Calculated electron affinity, minimum direct gap and ionisation energy for films with (110) faces

This table lists the electron affinity, minimum direct gap and ionisation energy of 14 films with (110) faces. We calculate all values with r2SCAN in VASP. A prior relaxation with PBE provides the crystal structures for these calculations.

```
crystal,crystal structure,film,electron affinity (eV),minimum direct gap (eV),ionisation energy (eV)
BN(110),zinc blende,5.1 Å,3.58,3.96,6.8
InAs(110),zinc blende,8.8 Å,4.10,1.07,5.2
KI(110),CsCl type,15.4 Å,1.53,3.75,5.3
Sn(110),diamond,"14.1 Å, H-capped",4.44,0.18,4.6
InBi(110),–,"10 Å, Bi at the surface",3.99,0.32,4.3
ScN(110),rock salt,9.6 Å,2.72,1.16,3.5
InSb(110),zinc blende,9.3 Å,3.85,0.98,4.8
Si(110),diamond,"5.8 Å, H-capped",3.30,1.75,5.0
HfSiO4(110),I4_1/amd,4.7 Å,3.78,4.44,8.2
AlN(110),zinc blende,9.3 Å,2.85,3.35,5.9
K2SiF6(110),–,"12 Å, F at the surface",1.01,7.78,8.8
CsRbClF(110),P4mm,6.3 Å,0.69,5.42,6.1
GeSiC2(110),I-42d,"11.1 Å, H-capped",2.60,2.40,5.0
Rb2BrCl(110),P4/mmm,11.6 Å,1.00,4.65,5.7
```

The electron affinity and the minimum direct gap tend to move in opposite directions: a larger electron affinity usually comes with a smaller minimum direct gap. Compare HfSiO4(110) with ScN(110): HfSiO4(110) has a larger electron affinity (3.78 eV against 2.72 eV), and still its minimum direct gap is larger (4.44 eV against 1.16 eV). The mean electron affinity is 3.98 eV among the 3 crystals that contain indium and 2.50 eV among the others.